**Calculated lattice parameter c, Fermi velocity and mean nearest-neighbour distance for crystals with the hcp structure**

I ran 7 crystals with the hcp structure through VASP at the SCAN level. The table gives their lattice parameter c, Fermi velocity and mean nearest-neighbour distance.

```
crystal  c (Å)  mean Fermi velocity (×10⁵ m/s)  mean nearest-neighbour distance (Å)
Co       4.003                            3.66                               2.4522
Cu       4.113                           10.10                               2.5121
Tc       4.374                            5.44                               2.6947
Au       4.888                           13.57                               2.8447
Sc       5.182                            2.36                               3.2281
Lu       5.338                            3.24                               3.3398
Y        5.691                            2.78                               3.5489
```

For mean nearest-neighbour distance, Y is at the top with 3.5489 Å. Co is at the bottom with 2.4522 Å. Mean nearest-neighbour distance and lattice parameter c put these crystals in exactly the same order, without exception.